We calculated the volume per atom, density of states near the Fermi level and density of 9 crystals of two elements with PBEsol, using Quantum ESPRESSO, and the results are collected in the table. The mean atomic mass in the table is taken from the formula rather than from the calculations.

| crystal | volume per atom (Å³) | DOS within 0.2 eV of the Fermi level (states/eV per atom) | mean atomic mass (u) | density (g/cm³) |
|---|---|---|---|---|
| ZnPt (CsCl type) | 13.891 | 0.5 | 130.2 | 15.57 |
| Be2Si (antifluorite) | 12.107 | 0.1 | 15.4 | 2.11 |
| ScAg2 (I4/mmm) | 18.009 | 0.4 | 86.9 | 8.01 |
| LaAu (CsCl type) | 25.640 | 0.9 | 167.9 | 10.88 |
| Ta2N (CdI2 type) | 13.184 | 0.4 | 125.3 | 15.78 |
| AgB (P6_3/mmc) | 12.353 | 0.2 | 59.3 | 7.98 |
| RhRu (Cmmm) | 13.825 | 1.7 | 102.0 | 12.25 |
| NiSe (R3m) | 15.296 | 0.5 | 68.8 | 7.47 |
| Nb2C (P-31m) | 13.722 | 0.5 | 65.9 | 7.98 |

If we compare the mean atomic mass with the density, we find that the two rise together for the most part. One exception is LaAu compared with Ta2N. Although the mean atomic mass of LaAu is higher, at 167.9 u against 125.3 u, its density of 10.88 g/cm³ is lower than the 15.78 g/cm³ of Ta2N. Although the atoms of LaAu are heavier, it is the less dense of the two. The reason is that they take up more room, with a volume per atom of 25.640 Å³ against 13.184 Å³ for Ta2N, and density is the mean atomic mass divided by the volume per atom. No crystal in the table exceeds Ta2N in density, which reaches 15.78 g/cm³ there, and none falls below Be2Si, at 2.11 g/cm³.